Using SevenNet 0.13.0 at the SevenNet-l3i5 level, I obtained the maximum zone-centre phonon frequency without LO shift, elastic constant C11 and volume per atom for 9 crystals of space group R3m, as tabulated below. The column of mean atomic masses reflects only the composition given by each formula, not the calculations.

```
crystal      mean atomic mass (u)  max. phonon at Γ, no LO shift (cm⁻¹)  C11 (GPa)  volume per atom (Å³)
ScGaCuO4                     34.6                                 620.5        238                  11.6
Ta5AlSiC3                    99.6                                 587.8        286                  13.6
TiMoC                        51.9                                 585.2        287                  12.7
GeSn2C                       80.5                                 571.4        136                  20.5
Ga4SbAs2P                    72.7                                 319.5        104                  24.3
Zn3Cd2Se2S3                  67.5                                 306.8         81                  24.0
Mg2Zn3TeSe4                  68.8                                 296.9         75                  26.2
GaCdSbSe                     95.7                                 195.0         60                  29.9
InAgTeS                      95.6                                 193.8         72                  24.0
```

I observe a tendency for the maximum zone-centre phonon frequency without LO shift to increase along with the elastic constant C11, with some exceptions. Compare TiMoC and ScGaCuO4. The elastic constant C11 of TiMoC is higher (287 GPa against 238 GPa), but its maximum zone-centre phonon frequency without LO shift is lower (585.2 cm⁻¹ against 620.5 cm⁻¹), contrary to the tendency.